**Maximum atomic spin moment, work function and density of states near the Fermi level for films that contain manganese**

This page gathers maximum atomic spin moment, work function and density of states near the Fermi level for 10 films that contain manganese. None of these numbers are measured. They come from LDA calculations run in SIESTA 5.4.2. Structure relaxation was done beforehand, using PBEsol.

```
crystal         crystal structure    film  max. spin moment of an atom (μB)  work function (eV)  DOS within 0.2 eV of the Fermi level (states/eV per atom)
MnZn2Au(110)               P4/mmm   5.9 Å                             3.479               4.568                                                       0.63
YMnAl(100)                 P4/nmm   8.4 Å                             2.382               3.397                                                       0.92
VMnO4(100)                   Cmmm   9.4 Å                             2.541               6.556                                                       0.49
Mn2Au5(100)                  C2/m  13.5 Å                             4.105               4.877                                                       0.42
CaMnFeAs2(100)              I-4m2   3.8 Å                             3.106               4.454                                                       0.74
CsMn2P2(101)               I4/mmm  10.9 Å                             2.921               3.816                                                       0.66
MnSi(001)                   P2_13   6.7 Å                             2.765               4.407                                                       0.67
Mn2AlW(110)               Heusler   8.3 Å                             1.813               4.814                                                       0.89
Mn2Ga5(100)                P4/mbm   4.3 Å                             1.969               4.393                                                       0.65
NbMn(010)                    Cmmm  13.4 Å                             1.277               4.264                                                       1.18
```

The largest maximum atomic spin moment in the table belongs to Mn2Au5(100) (4.105 μB). The smallest maximum atomic spin moment belongs to NbMn(010) (1.277 μB). If you compare pairs of crystals, the one with the larger maximum atomic spin moment mostly has the lower density of states near the Fermi level. The tendency does not hold for CaMnFeAs2(100) and VMnO4(100). The maximum atomic spin moment of CaMnFeAs2(100) is 3.106 μB and that of VMnO4(100) is 2.541 μB, but the density of states near the Fermi level of CaMnFeAs2(100) (0.74 states/eV per atom) is higher than that of VMnO4(100) (0.49 states/eV per atom).